### Exercise: lattice parameter a, maximum zone-centre phonon frequency without LO shift, minimum optical phonon frequency and Fermi velocity for crystals of the Cu3Au type

The table lists the lattice parameter a, maximum zone-centre phonon frequency without LO shift, minimum optical phonon frequency and Fermi velocity of 10 crystals of the Cu3Au type. All values were calculated with PBE in Quantum ESPRESSO.

| crystal | a (Å) | max. phonon at Γ, no LO shift (cm⁻¹) | min. optical phonon at Γ (cm⁻¹) | mean Fermi velocity (×10⁵ m/s) |
|---|---|---|---|---|
| VPd3 | 3.90 | 210 | 132.92 | 2.21 |
| La3In | 5.08 | 102 | 42.31 | 2.78 |
| Zr3Hf | 4.52 | 169 | 98.99 | 4.35 |
| NbRu3 | 3.89 | 196 | 133.12 | 4.77 |
| TaAl3 | 4.00 | 327 | 190.04 | 5.64 |
| Al3Rh | 3.87 | 355 | 129.86 | 5.92 |
| YIn3 | 4.65 | 158 | 90.15 | 7.38 |
| Ag3Pt | 4.09 | 172 | 107.43 | 8.51 |
| Mg3In | 4.50 | 224 | 123.34 | 10.56 |
| ZnAg3 | 4.08 | 163 | 95.25 | 12.36 |

Of all the crystals, La3In has the largest lattice parameter a. It is 5.08 Å. At the other end stands Al3Rh, with 3.87 Å. Sort the crystals by minimum optical phonon frequency. The lattice parameter a then mostly falls. So a higher minimum optical phonon frequency tends to mean a smaller lattice parameter a.

Not every pair follows the trend. Take TaAl3 and Al3Rh, with a minimum optical phonon frequency of 190.04 cm⁻¹ and 129.86 cm⁻¹. The lattice parameter a values are 4.00 Å and 3.87 Å. So the lattice parameter a of TaAl3 is larger, against the trend. On average, the lattice parameter a is 4.74 Å for the crystals that contain indium, of which there are 3. It is 4.05 Å for the rest.